Calculated reflectance at 589 nm, extinction coefficient at 193 nm and extinction coefficient at 589 nm for crystals of space group Pm

The table gives reflectance at 589 nm, extinction coefficient at 193 nm and extinction coefficient at 589 nm for 9 crystals of space group Pm, calculated with r2SCAN (shifted to the HSE06 gap) in VASP 6.6.1.

| crystal | reflectance at 589 nm (%) | extinction coefficient at 193 nm | extinction coefficient at 589 nm |
|---|---|---|---|
| AlGa4In3As8 | 32.40 | 2.9 | 0.3 |
| AlGa7C6 | 27.69 | 2.1 | 0.0 |
| AlGa4In3P8 | 27.68 | 3.0 | 0.0 |
| Al3Ga5C6 | 25.61 | 2.2 | 0.0 |
| Al3GaC3 | 22.83 | 2.3 | 0.0 |
| AlGa4In3N8 | 18.92 | 1.1 | 0.1 |
| Si3Sn3N8 | 13.50 | 0.7 | 0.0 |
| ZnGa2In2CdO8 | 10.87 | 0.4 | 0.0 |
| MgZnGa2In2O8 | 9.31 | 0.4 | 0.0 |

Broadly, reflectance at 589 nm rises with extinction coefficient at 193 nm. An exception is Al3GaC3. Its extinction coefficient at 193 nm, 2.3, is higher than that of AlGa7C6, 2.1, but its reflectance at 589 nm, 22.83 %, is lower than the 27.69 % of AlGa7C6. Split by whether they contain aluminium, the crystals give mean extinction coefficients at 193 nm of 2.3 for the 6 that do and 0.5 for the others.